**Values of minimum direct gaps obtained for crystals that contain titanium**

Using SIESTA 5.4.2 with LDA+U, the minimum direct gaps were computed for 20 crystals that contain titanium. The table below summarises the results. Before these calculations, the structures had been relaxed using PBE. The mean atomic mass was determined from the chemical formula and not from the calculations.

```
crystal	structure	mean atomic mass (u)	minimum direct gap (eV)
SrCaTi2O6	P4/mmm	31.9	2.48
Ba2HfTiO6	P4/mmm	59.7	2.29
PbTiO3	cubic perovskite	60.6	2.00
Ba2ZrTiO6	Amm2	51.0	3.28
Ba2TiSnO6	P4/mmm	53.7	1.77
TiZnO3	Pna2_1	32.2	3.28
Ba4Ti5PbO15	P4/mmm	49.4	2.30
Y2HfTiO7	Cm	46.9	4.52
TiSnPb2O6	P4/mmm	67.7	1.87
Ca2TiSnO6	P4/mmm	34.3	2.95
TiAg2WO6	R3	54.3	1.83
HfTiPb2O6	P4/mmm	73.7	2.15
Li2TiWO6	R3	34.2	2.94
ZrTiPb2O6	P4/mmm	64.9	2.16
PbTiO3	I4/mcm	60.6	1.94
Ba2ZrTiO6	P4/mmm	51.0	2.31
HfTiO4	P2_1/m	48.4	3.65
Sr2TiSnO6	Amm2	43.8	2.87
TiO2	Pbca	26.6	2.69
HfTiO4	I-4m2	48.4	2.81
```

A lower mean atomic mass was usually found in the crystals whose minimum direct gap was larger. Compared with TiO2, HfTiO4 (P2_1/m) had a larger minimum direct gap, 3.65 eV against 2.69 eV, and yet a higher mean atomic mass, 48.4 u against 26.6 u, contrary to the tendency. No crystal in the table exceeded Y2HfTiO7 in minimum direct gap (4.52 eV), and none fell below Ba2TiSnO6 (1.77 eV).